This table holds calculated values, not measured ones: the minimum direct gap and effective hole mass of 8 crystals of four elements, obtained with r2SCAN+rVV10 in the unnamed code. Before these calculations, I relaxed the crystal structures with r2SCAN.

```
crystal      structure  minimum direct gap (eV)  hole mass (mₑ)
Al5As2P2N          R3m                      0.4           0.330
MgSn2Pb3Te6       C2/m                      0.8           0.126
Zn2Cd2HgS5         R3m                      1.0           0.394
LaMnSbO         P4/nmm                      1.0           0.396
TaVMoO8             Cm                      1.9           2.285
KScHf2O6          Amm2                      4.2           1.801
KLaHf2O6          Amm2                      4.3           1.396
Al2GeO4F2         Pnma                      5.2           2.107
```

- A larger effective hole mass usually goes with a larger minimum direct gap here.
- The tendency does not hold for TaVMoO8 and KLaHf2O6. The effective hole mass of TaVMoO8 is 2.285 mₑ and that of KLaHf2O6 is 1.396 mₑ, but the minimum direct gap of TaVMoO8, 1.9 eV, is smaller than the 4.3 eV of KLaHf2O6.
- The effective hole mass ranges from 0.126 mₑ for MgSn2Pb3Te6 to 2.285 mₑ for TaVMoO8.
- Of the crystals in the table, 5 contain oxygen. Their mean effective hole mass is 1.597 mₑ, while the others average 0.283 mₑ.

Not all of these crystals are known to be makeable, and calculations of this kind cannot settle that. Some exist only on paper.